Calculated maximum atomic spin moment and lattice parameter b of crystals of space group Pmmm that contain platinum

For 6 crystals of space group Pmmm that contain platinum we tabulate the maximum atomic spin moment and lattice parameter b. These are computed results, obtained with vdW-DF-cx using SIESTA.

| crystal | max. spin moment of an atom (μB) | b (Å) |
|---|---|---|
| Fe2NiPt | 2.75 | 3.62 |
| Co2NiPt | 1.73 | 3.58 |
| FeNiPdPt | 3.11 | 3.81 |
| MnNiPdPt | 3.48 | 3.80 |
| CoNiPdPt | 1.84 | 3.77 |
| Mn2NiPt | 3.73 | 3.17 |

The largest lattice parameter b in the table belongs to FeNiPdPt, at 3.81 Å, and the smallest to Mn2NiPt, at 3.17 Å. The lattice parameter b and the maximum atomic spin moment show no obvious connection across these crystals. Averaged over the 3 crystals that contain palladium, the lattice parameter b is 3.79 Å. For the remaining crystals it is 3.46 Å.